Table: maximum gap near the Fermi level and substitution energy, tin-doped crystals

The table lists maximum gap near the Fermi level and substitution energy for 14 tin-doped crystals, all calculated with PBEsol in Quantum ESPRESSO 7.5.

```
crystal    crystal structure                                                                defect  max. gap near the Fermi level (eV)  substitution energy (eV)
GaIn3P4                 Amm2  Sn-doped, −0.75% biaxial strain in the (001) plane, cell of 32 atoms                                 0.3                      1.22
CaLiSb                P4/nmm     Sn-doped, +1% biaxial strain in the (001) plane, cell of 24 atoms                                 0.5                      1.36
Ga3InN4                 P3m1                                            Sn-doped, cell of 32 atoms                                 0.5                      2.06
LiAlS2                  P3m1                                            Sn-doped, cell of 36 atoms                                 0.9                      2.17
AlGaCu2O4              P-3m1  Sn-doped, −1.2% biaxial strain in the (0001) plane, cell of 32 atoms                                 0.9                      6.49
C                       Ia-3                                            Sn-doped, cell of 32 atoms                                 1.5                     10.25
Cs2PbO3               Cmc2_1                                            Sn-doped, cell of 36 atoms                                 1.6                     −2.23
Ga4GeO8                 C2/m                                            Sn-doped, cell of 26 atoms                                 1.8                      2.06
MgAlInO4                 R3m                                            Sn-doped, cell of 28 atoms                                 1.9                      5.16
ScGa2InO6                 R3                                            Sn-doped, cell of 40 atoms                                 2.6                      1.38
Si3Ge3N8                  Pm                                            Sn-doped, cell of 28 atoms                                 2.8                      3.94
Sc2GaInO6                 R3                                            Sn-doped, cell of 40 atoms                                 2.9                      2.03
PbCl2                   Pnma                                            Sn-doped, cell of 24 atoms                                 3.3                      0.44
Ba2ZrHfO6             P4/mmm                                            Sn-doped, cell of 40 atoms                                 3.3                      5.69
```

Sn-doped Ga3InN4 and Sn-doped Sc2GaInO6 have nearly the same substitution energy (2.06 eV and 2.03 eV) but clearly different maximum gaps near the Fermi level (0.5 eV and 2.9 eV). Plotted against the substitution energy, the maximum gap near the Fermi level would show no clear pattern for these entries.

The defect energies are for neutral defects, with atoms exchanged with the pure elements.